# Density of states near the Fermi level, degree of spin polarisation near the Fermi level and net spin moment per atom in a set of crystals of four elements

What follows is a table of density of states near the Fermi level, degree of spin polarisation near the Fermi level and net spin moment per atom for 7 crystals of four elements, computed with LDA in Quantum ESPRESSO 7.5. All calculations start from structures already relaxed with PBEsol.

```
crystal,structure,DOS within 0.2 eV of the Fermi level (states/eV per atom),degree of spin polarisation (%),net moment per atom (μB)
Sr2ZrRuO6,I4/m,0.31,65.9,0.197
Ba2NbFeO6,P4/mmm,0.26,42.6,0.389
La2AlFeO6,Fm-3m,0.45,100.0,0.100
Mn2NiPdSb2,R3m,0.26,90.0,1.334
CdCuSn2O6,R3,0.35,97.7,0.100
Al4Co2NiIr,P4/mmm,0.57,4.9,0.025
InNi3Au3Sn,Pmm2,0.83,20.5,0.057
```

- Of all entries, Mn2NiPdSb2 shows the largest net spin moment per atom, 1.334 μB, and Al4Co2NiIr the smallest, 0.025 μB.
- There is a tendency for density of states near the Fermi level and net spin moment per atom to move in opposite directions: where the density of states near the Fermi level is higher, the net spin moment per atom is usually smaller.
- Not every crystal follows the trend. For InNi3Au3Sn the density of states near the Fermi level is 0.83 states/eV per atom, higher than the 0.57 states/eV per atom of Al4Co2NiIr, and still its net spin moment per atom (0.057 μB) is larger than that of Al4Co2NiIr (0.025 μB).